**Crystals of space group Pm compared by band gaps**

For 9 crystals of space group Pm, the band gaps listed here come from calculations with HSEsol, carried out in the unnamed plane-wave code. These calculations started from structures already relaxed with PBE+D3(BJ). The mean atomic mass does not come from the calculations at all but simply from the composition in the formula.

| crystal | band gap (eV) | mean atomic mass (u) |
|---|---|---|
| CrMoO6 | 3.28 | 30.5 |
| CrWO6 | 3.06 | 41.5 |
| CrTeO6 | 2.28 | 34.4 |
| CrMoSO5 | 2.16 | 32.5 |
| W2Mo2SeS7 | 1.26 | 71.9 |
| Bi3SbTe6 | 0.48 | 151.4 |
| V2W2SeS7 | 0.00 | 64.4 |
| Ti2W2SeS7 | 0.00 | 63.9 |
| VBiP2Br2 | 0.00 | 80.3 |

Averaged over the 4 crystals that contain oxygen, the band gap comes to 2.69 eV. The remaining crystals average 0.35 eV. The mean atomic mass and the band gap tend to pull in opposite directions: where the mean atomic mass is higher, the band gap is usually smaller. The comparison between CrWO6 and CrMoSO5 breaks the pattern. The mean atomic mass is 41.5 u for CrWO6 and 32.5 u for CrMoSO5, but the band gap of CrWO6, 3.06 eV, is larger than the 2.16 eV found for CrMoSO5.